Crystals that contain iridium: mean nearest-neighbour distances

Collected here are 9 crystals that contain iridium together with their mean nearest-neighbour distances, as calculated in VASP with PBEsol. Unlike the other columns, the mean atomic mass is not calculated but taken from the chemical formula.

| crystal | structure | mean nearest-neighbour distance (Å) | mean atomic mass (u) |
|---|---|---|---|
| PdIr | R-3m | 2.690 | 149 |
| Zr2Ir | I4/mcm | 2.786 | 125 |
| IrRu3 | P-6m2 | 2.630 | 124 |
| Al3Cu3Ir2 | P-6m2 | 2.441 | 82 |
| Mn6PdIr | P-6m2 | 2.398 | 79 |
| TaIrO4 | P2_1/c | 2.017 | 73 |
| NiIrSi4 | P4/mmm | 2.369 | 61 |
| Li4TaIr3O8 | R-3m | 2.068 | 57 |
| Al8Ni5Cu2Ir | Cmmm | 2.497 | 52 |

Among these crystals, TaIrO4 has the smallest mean nearest-neighbour distance, 2.017 Å, and Zr2Ir the largest, 2.786 Å. Crystals with a larger mean nearest-neighbour distance tend to have a higher mean atomic mass as well. Al8Ni5Cu2Ir and TaIrO4 provide a counterexample. The mean nearest-neighbour distance of Al8Ni5Cu2Ir is larger (2.497 Å against 2.017 Å), but the mean atomic mass of Al8Ni5Cu2Ir is lower (52 u against 73 u).